Computed distance to the site's neighbours, maximum gap near the Fermi level and change in volume per atom, point defects in crystals that contain indium

The table lists distance to the site's neighbours, maximum gap near the Fermi level and change in volume per atom for 14 point defects in crystals that contain indium, calculated with r2SCAN in VASP.

| crystal | crystal structure | defect | mean distance to neighbours (Å) | max. gap near the Fermi level (eV) | change in volume (%) |
|---|---|---|---|---|---|
| Y3InN4 | R-3m | Zr-doped, cell of 32 atoms | 2.3073 | 1.2 | -1.343 |
| InP | zinc blende | Li-doped, cell of 32 atoms | 2.4503 | 1.2 | -1.145 |
| AlInO3 | R3m | 14.3% Ge | 1.9781 | 2.7 | -1.015 |
| Sc5InN6 | P2/m | Mg-doped, cell of 24 atoms | 2.2889 | 1.3 | -0.592 |
| Al2GaIn3N6 | P3m1 | Sc-doped, cell of 36 atoms | 2.0713 | 0.8 | -0.555 |
| Al2Ga3InP6 | P3m1 | 11.1% Si | 2.2920 | 0.9 | -0.376 |
| InAlSb2 | P-4m2 | Sn-doped, cell of 32 atoms | 2.7189 | 0.8 | 0.042 |
| Sc2AlInN4 | Cm | 12.5% Hf | 2.2185 | 1.6 | 0.187 |
| Al4In2As3P3 | Cm | 11.1% Si | 2.5088 | 1.5 | 0.548 |
| Y2Sc2InN5 | R3m | Hg-doped, cell of 40 atoms | 2.4468 | 0.9 | 0.693 |
| Al2InN3 | Cm | Ge-doped, cell of 36 atoms | 1.9108 | 2.2 | 1.097 |
| AlGaInAs3 | P3m1 | Pb-doped, cell of 24 atoms | 2.7333 | 0.3 | 2.052 |
| In7As4P3 | R3 | Se-doped, cell of 28 atoms | 2.7502 | 0.3 | 2.279 |
| LiInS2 | I-42d | 25% Sb | 2.8105 | 0.9 | 9.799 |

Averaged over the 3 crystals that contain gallium, the maximum gap near the Fermi level is 0.7 eV, against 1.3 eV for the remaining ones. Crystals with a larger maximum gap near the Fermi level mostly have a smaller distance to the site's neighbours. Al4In2As3P3 with 11.1% Si and Sc-doped Al2GaIn3N6 run against this: Al4In2As3P3 with 11.1% Si has the larger maximum gap near the Fermi level (1.5 eV against 0.8 eV), yet its distance to the site's neighbours is larger, 2.5088 Å against 2.0713 Å.